# Work function and density of states near the Fermi level of films with (10-10) faces

We calculated the work function and density of states near the Fermi level of 10 films with (10-10) faces with PW91. The calculations were run in SIESTA. The results are in the table. Before these calculations, the structures had been relaxed with a different method, PBEsol.

| crystal | crystal structure | film | work function (eV) | DOS within 0.2 eV of the Fermi level (states/eV per atom) |
|---|---|---|---|---|
| PdSe(10-10) | NiAs type | 9.9 Å | 5.195 | 0.54 |
| Ru(10-10) | hcp | 7.0 Å | 4.635 | 1.39 |
| VP(10-10) | NiAs type | 8.0 Å | 4.600 | 0.92 |
| TiCrSb2(10-10) | P-3m1 | 7.0 Å | 4.582 | 0.63 |
| TiGaNi(10-10) | P-62m | 17.4 Å | 3.897 | 0.76 |
| TaCrC2(10-10) | R-3m | 4.4 Å | 3.893 | 0.44 |
| Ti2CN(10-10) | R-3m | 5.2 Å | 3.619 | 0.63 |
| ZrTi2N3(10-10) | P-3m1 | 8.0 Å | 3.552 | 0.53 |
| HfN(10-10) | NiAs type | 10.8 Å | 3.132 | 0.36 |
| ScCuSi(10-10) | P-62m | 5.5 Å | 2.895 | 0.46 |

Crystals with a larger work function mostly have a higher density of states near the Fermi level as well. This is a trend, not a strict rule. PdSe(10-10) does not fit the trend when compared with TiGaNi(10-10). It has the larger work function of the two (5.195 eV and 3.897 eV). However, its density of states near the Fermi level is lower (0.54 states/eV per atom and 0.76 states/eV per atom). In the table, the density of states near the Fermi level ranges from 0.36 states/eV per atom for HfN(10-10) to 1.39 states/eV per atom for Ru(10-10). So Ru(10-10) has the highest density of states near the Fermi level and HfN(10-10) the lowest density of states near the Fermi level.